Here are distance to the site's neighbours and change in volume per atom of 14 point defects in crystals that contain tin. Every number comes from a PBEsol calculation in the unnamed plane-wave code.

| crystal | crystal structure | defect | mean distance to neighbours (Å) | change in volume (%) |
|---|---|---|---|---|
| SnS2 | Fd-3m | 25% Cu | 2.383 | -6.657 |
| Cu2ZnSnSe4 | I-42m | O-doped, cell of 32 atoms | 2.070 | -3.491 |
| HfSnO4 | P-42_1m | Ge-doped, cell of 24 atoms | 1.942 | -3.118 |
| Sn | diamond | 3.12% Fe | 2.556 | -1.946 |
| Si7Sn3 | R3m | Ga-doped, cell of 40 atoms | 2.396 | -1.348 |
| In2AuSn2 | C222 | 8.33% As | 2.779 | -0.839 |
| BaZnSnSb2 | Cmc2_1 | S-doped, cell of 30 atoms | 3.099 | -0.789 |
| CdCu2SnTe2S2 | Fmm2 | 12.5% Ga | 2.504 | -0.280 |
| Si6Ge3Sn | R3m | As-doped, cell of 70 atoms | 2.465 | 0.078 |
| CuAg5Sn2 | Pm | 10% Au, +0.8% biaxial strain in the (001) plane | 2.922 | 0.082 |
| Ga4SnSb2Te | I-42m | Cl-doped, cell of 32 atoms | 2.773 | 0.322 |
| Si7Sn5 | Cm | 7.14% As | 2.682 | 0.683 |
| V3Sn | Pm-3n | Ti-doped, cell of 32 atoms | 2.881 | 0.728 |
| LaNiAuSn2 | Cmme | Bi-doped, cell of 30 atoms | 2.815 | 0.815 |

The largest change in volume per atom in the table belongs to Bi-doped LaNiAuSn2 (0.815 %), the smallest to SnS2 with 25% Cu (-6.657 %). Crystals with a larger distance to the site's neighbours tend to have a larger change in volume per atom as well, though not without exceptions. Compare S-doped BaZnSnSb2 with Si7Sn5 with 7.14% As: distance to the site's neighbours 3.099 Å against 2.682 Å, so S-doped BaZnSnSb2 has the larger distance to the site's neighbours. Its change in volume per atom, -0.789 %, is still smaller than the 0.683 % of Si7Sn5 with 7.14% As.